## Poisson's ratio and longitudinal speed of sound across crystals of space group Imm2

We ran SevenNet-0 calculations in SevenNet 0.13.0 on 13 crystals of space group Imm2, and what you see in the table are the resulting Poisson's ratio and longitudinal speed of sound. You get the mean atomic mass straight from the formula, so it isn't a calculated result.

```
crystal     Poisson's ratio  mean atomic mass (u)  longitudinal speed of sound (km/s)
ZrTi2NbO8            0.3225                 33.99                                7.79
Mg2Zn2CdO5           0.3545                 37.18                                5.92
Nb2VSnO8             0.3201                 40.29                                6.39
AlGa3InP5            0.3216                 50.58                                5.38
HfTi2CN2             0.2800                 52.37                                7.37
Si2Ge3Sn             0.3497                 65.46                                4.24
AlGa3InAs5           0.3071                 72.56                                4.24
TaNbC2               0.3149                 74.47                                6.21
AlGa3InSb5           0.3389                 95.98                                3.47
Zn3Hg2Se5            0.3545                 99.22                                3.35
Hf2SiC               0.3175                 99.27                                4.53
GaIn4Sb4As           0.3441                109.10                                3.21
Ta3AsP2              0.3456                113.29                                4.79
```

Among these crystals, ZrTi2NbO8 has the highest longitudinal speed of sound, 7.79 km/s, while GaIn4Sb4As has the lowest, 3.21 km/s. A crystal with a higher mean atomic mass here usually has a lower longitudinal speed of sound, though it isn't a strict rule.

Not every crystal fits, though. Ta3AsP2 has a mean atomic mass of 113.29 u against 95.98 u for AlGa3InSb5, but its longitudinal speed of sound, at 4.79 km/s, is higher than the 3.47 km/s of AlGa3InSb5. We can write down one more exception with HfTi2CN2 and Mg2Zn2CdO5. The mean atomic mass is higher for HfTi2CN2, 52.37 u compared with 37.18 u for Mg2Zn2CdO5. For longitudinal speed of sound, though, the value of HfTi2CN2, 7.37 km/s, is higher than the value of Mg2Zn2CdO5, 5.92 km/s.